## Germanium vacancies in crystals that contain nitrogen compared by maximum shift of a host atom, outward shift of the neighbours and maximum atomic spin moment

Calculated values of maximum shift of a host atom, outward shift of the neighbours and maximum atomic spin moment for 8 germanium vacancies in crystals that contain nitrogen follow. All runs used PBE in VASP 6.6.1.

| crystal | crystal structure | defect | max. shift of a host atom (Å) | mean outward shift of neighbours (Å) | max. spin moment of an atom (μB) |
|---|---|---|---|---|---|
| Si3Ge3N8 | Imm2 | Ge vacancy (4-fold site), cell of 27 atoms | 0.389 | 0.235 | 0.01 |
| Si3Ge2SnN8 | C2 | Ge vacancy, cell of 27 atoms | 0.371 | 0.135 | 0.51 |
| SiGe5N8 | Pm | Ge vacancy (site 3 of 5), cell of 27 atoms | 0.237 | −0.025 | 0.60 |
| Ge2SnN4 | Pm | Ge vacancy (site 4 of 4), cell of 27 atoms | 0.469 | 0.046 | 0.58 |
| Ge2SiN4 | I-42d | Ge vacancy, cell of 27 atoms | 0.123 | 0.061 | 0.46 |
| SiGeSnN4 | Cm | Ge vacancy (6-fold site), cell of 27 atoms | 0.248 | 0.096 | 0.41 |
| Si2GeN4 | P2_1/m | Ge vacancy, cell of 27 atoms | 0.147 | 0.090 | 0.64 |
| Ge3N4 | P6_3/m | Ge vacancy, cell of 27 atoms | 0.354 | 0.025 | 0.65 |

The largest outward shift of the neighbours belongs to the Ge vacancy in Si3Ge3N8, the smallest to the Ge vacancy in SiGe5N8. Where the maximum atomic spin moment is larger, the outward shift of the neighbours is mostly smaller. Compare the Ge vacancy in Si2GeN4 and the Ge vacancy in Ge2SnN4: the maximum atomic spin moment is 0.64 μB against 0.58 μB, the outward shift of the neighbours 0.090 Å against 0.046 Å, so the Ge vacancy in Si2GeN4 combines a larger maximum atomic spin moment with an outward shift of the neighbours that is larger.